The table below gives interlayer binding energy, layer spacing and mean nearest-neighbour distance for 13 sheets that contain tellurium. All values were obtained from rev-vdW-DF2 calculations carried out in VASP 6.6.1.

| crystal | form | binding energy of the two layers (J/m²) | layer spacing (Å) | mean nearest-neighbour distance (Å) |
|---|---|---|---|---|
| GeBi2Te4 | parallel, Te over Te | 0.188 | 15.22 | 3.0306 |
| PbSb2Te4 | parallel, Te over Te | 0.183 | 15.09 | 3.0967 |
| Sc2GeTe2Se2 | parallel, Se over Te | 0.193 | 14.58 | 2.7206 |
| SnBiSbTe4 | turned 180°, Te over a deeper Te | 0.329 | 14.16 | 3.0961 |
| Bi2Te2Se | parallel, Te over Bi | 0.285 | 10.43 | 3.0357 |
| Cr2TeSe2 | parallel, Te over a deeper Se | 0.378 | 9.19 | 2.5811 |
| HgPbTe2 | parallel, Te over Hg | 0.264 | 8.48 | 2.9142 |
| MoTe2 | parallel, Te over Te | 0.220 | 7.80 | 2.7289 |
| WTeSe | turned 180°, Te over Se | 0.239 | 7.44 | 2.6148 |
| WTeS | turned 180°, S over Te | 0.250 | 7.22 | 2.5329 |
| PtTe | turned 180°, Te over Te | 0.388 | 7.21 | 2.6201 |
| MoTeSe | turned 180°, Te over a hollow | 0.330 | 6.88 | 2.6098 |
| VTe2 | turned 180°, Te over V | 0.384 | 6.84 | 2.7039 |

In general, the mean nearest-neighbour distance is larger where the layer spacing is larger, with some exceptions. Compared with VTe2, Cr2TeSe2 has a larger layer spacing (9.19 Å versus 6.84 Å) but a mean nearest-neighbour distance that is smaller (2.5811 Å versus 2.7039 Å), contrary to the general tendency. The largest mean nearest-neighbour distance in the table belongs to PbSb2Te4 (3.0967 Å), and the smallest to WTeS (2.5329 Å).